## Calculated formation energy, effective hole mass and band gap of crystals of space group I4/mmm

All values in the table were calculated with PBEsol in VASP and give the formation energy, effective hole mass and band gap of 8 crystals of space group I4/mmm.

```
crystal	formation energy (eV/atom)	hole mass (mₑ)	band gap (eV)
NaLi4F5	-2.8782	2.22	7.8
Na5Li3F8	-2.7530	2.32	6.8
Ca2CrCl2O2	-2.2939	1.78	0.4
TaNbAl2Pb4O12	-2.2768	0.45	1.1
Ca2PbO4	-1.9894	1.30	1.4
K4I2BrCl	-1.6882	0.69	3.5
Li2PbSb2O7	-1.6099	1.34	0.5
MgPb2SeS2	-0.7710	0.36	0.9
```

As a tendency, a smaller effective hole mass is found together with a higher formation energy. One exception is Li2PbSb2O7, whose formation energy (-1.6099 eV/atom) is higher than that of TaNbAl2Pb4O12 (-2.2768 eV/atom) while its effective hole mass (1.34 mₑ) is larger than that of TaNbAl2Pb4O12 (0.45 mₑ).